Gap between filled and empty levels and defect formation energy of point defects in crystals that contain selenium from calculation

Listed below are 14 point defects in crystals that contain selenium, each with its gap between filled and empty levels and defect formation energy as calculated with PBE in Quantum ESPRESSO.

```
crystal     crystal structure                                                                             defect  gap between filled and empty levels (eV)  defect formation energy (eV)
Hg4Te3Se                  R3m                                         Te vacancy (site 3 of 3), cell of 31 atoms                                      0.00                          1.69
CdHgTeSe                 Pmm2                                                  Cu interstitial, cell of 33 atoms                                      0.00                          1.13
Hg2SeS                   P3m1                                                       Se vacancy, cell of 35 atoms                                      0.00                          1.79
Zn6SeS5                    Cm                                                   H interstitial, cell of 25 atoms                                      0.00                          2.38
Pb4TeSeS2                 R3m  S vacancy (site 2 of 2), −2% biaxial strain in the (0001) plane, cell of 31 atoms                                      0.00                          2.12
GeSb2Te3Se                  –                 Ge-on-Te antisite (next to 3 Ge and 3 Sb), sheet, cell of 28 atoms                                      0.00                          1.28
ZnCdTeSe                   Cm    Zn-on-Cd antisite, +2.25% biaxial strain in the (11-20) plane, cell of 32 atoms                                      0.36                          0.06
KNaLi2Se2                P4mm                                         Se vacancy (site 2 of 2), cell of 23 atoms                                      0.54                          4.19
Zn3TeSeS                 P3m1             S vacancy, +0.75% biaxial strain in the (0001) plane, cell of 23 atoms                                      0.66                          3.10
BiSbTe2Se                   –                                         Te-on-Se antisite, sheet, cell of 35 atoms                                      0.74                          0.42
LiCrSeS                   R3m                                                 S-on-Se antisite, cell of 28 atoms                                      0.95                         -0.31
Li2Se                    Immm              Se vacancy, +0.5% biaxial strain in the (110) plane, cell of 23 atoms                                      1.09                          0.70
Zn3Se2S                  P3m1                                                        S vacancy, cell of 23 atoms                                      1.13                          3.55
MgH2SeO5                 C2/c                                                Se-on-Mg antisite, cell of 36 atoms                                      1.60                          7.52
```

Of the crystals listed, the Se-on-Mg antisite in MgH2SeO5 has the highest defect formation energy, 7.52 eV, and the S-on-Se antisite in LiCrSeS the lowest, -0.31 eV. In this table the defect formation energy and the gap between filled and empty levels show no clear relation. Defect energies refer to neutral defects, with atoms exchanged with the pure elements.